We calculated the mean nearest-neighbour distance and density of 13 crystals that contain tin with PET-OMat-S+D3(BJ) in UPET and list the results below. The column of mean atomic mass is fixed by the composition and does not depend on the calculations.

| crystal | mean atomic mass (u) | mean nearest-neighbour distance (Å) | density (g/cm³) |
|---|---|---|---|
| Rb2SnPbBr6 (P4/mmm) | 97.6 | 3.151 | 4.04 |
| HfSn3Se8 (P-3m1) | 97.2 | 2.703 | 6.33 |
| HfSnSe4 (C2/m) | 102.2 | 2.680 | 6.74 |
| ZrSn4Se2S8 (P3m1) | 65.4 | 2.600 | 4.70 |
| ZrSn4S10 (P-3m1) | 59.1 | 2.577 | 4.37 |
| Hf2Sn2SeS7 (P3m1) | 74.8 | 2.572 | 5.51 |
| TiPtSnSe6 (Cm) | 92.8 | 2.555 | 6.99 |
| TiSnS4 (P-3m1) | 49.1 | 2.498 | 3.98 |
| ZnSnS3 (R3c) | 56.1 | 2.443 | 4.64 |
| Ti3SnN4Cl4 (Cmm2) | 38.3 | 2.141 | 3.70 |
| SnO2 (I4_1/amd) | 50.2 | 2.074 | 5.97 |
| ZnSnN2 (I-42d) | 53.0 | 2.062 | 6.47 |
| SnO2 (P6_222) | 50.2 | 1.946 | 3.67 |

Ordered by mean nearest-neighbour distance, the crystals fall roughly into the same order of mean atomic mass. One departure from this trend concerns TiSnS4 and ZnSnN2. Although the mean nearest-neighbour distance of TiSnS4 is larger (2.498 Å versus 2.062 Å), its mean atomic mass is lower (49.1 u versus 53.0 u).

Another counterexample concerns Ti3SnN4Cl4 and SnO2 (P6_222). Although Ti3SnN4Cl4 has the larger mean nearest-neighbour distance of the two (2.141 Å versus 1.946 Å), its mean atomic mass is lower (38.3 u versus 50.2 u). Rb2SnPbBr6 has the largest mean nearest-neighbour distance in the table, at 3.151 Å, and SnO2 (P6_222) the smallest, at 1.946 Å. Although the mean nearest-neighbour distance is almost equal for the two crystals (2.577 Å for ZrSn4S10, 2.555 Å for TiPtSnSe6), they differ clearly in mean atomic mass (59.1 u against 92.8 u).